# Band gap, surface energy and ionisation energy for films with (001) faces

These are my PBE results from Quantum ESPRESSO for 15 films with (001) faces, listing the band gap, surface energy and ionisation energy of each.

```
crystal,crystal structure,film,band gap (eV),surface energy (J/m²),ionisation energy (eV)
LuN(001),rock salt,4.7 Å,0.8,1.15,3.00
Li2CrO3(001),C2/c,4.7 Å,0.7,0.92,3.42
Ba2SnO4(001),I4/mmm,20.2 Å,2.3,0.48,3.70
Ba2PbO4(001),I4/mmm,20.1 Å,1.2,0.54,4.00
BaAgO2(001),Cmcm,8.7 Å,0.9,0.37,4.23
SrCO3(001),Pnma,8.5 Å,3.5,0.55,4.47
CdAs(001),Pbca,4.1 Å,1.1,0.34,4.58
Bi2Se3(001),Pnma,11.4 Å,1.3,0.19,5.53
Na4SnS4(001),P-42_1c,3.5 Å,2.1,0.30,5.62
HfO2(001),I4_1/amd,13.2 Å,3.6,1.22,5.90
Li2CO3(001),C2/c,5.8 Å,4.9,0.17,5.95
PbF2(001),Pnma,3.9 Å,4.4,0.16,6.78
NaF(001),rock salt,9.4 Å,5.6,0.26,6.80
AlGaO3(001),C2/m,22.4 Å,1.5,1.97,6.98
CaZnF4(001),I4_1/a,5.6 Å,5.1,0.38,8.24
```

Crystals with a larger band gap mostly have a higher ionisation energy as well, though not in every case. One case that doesn't fit is Ba2SnO4(001) compared with CdAs(001). The band gap of Ba2SnO4(001) is 2.3 eV and that of CdAs(001) is 1.1 eV, but the ionisation energy of Ba2SnO4(001) (3.70 eV) is lower than the 4.58 eV of CdAs(001). Averaged over the 3 crystals that contain fluorine, the ionisation energy is 7.27 eV. For the rest it is 4.78 eV. CaZnF4(001) has the highest ionisation energy in the table at 8.24 eV, and LuN(001) has the lowest ionisation energy at 3.00 eV.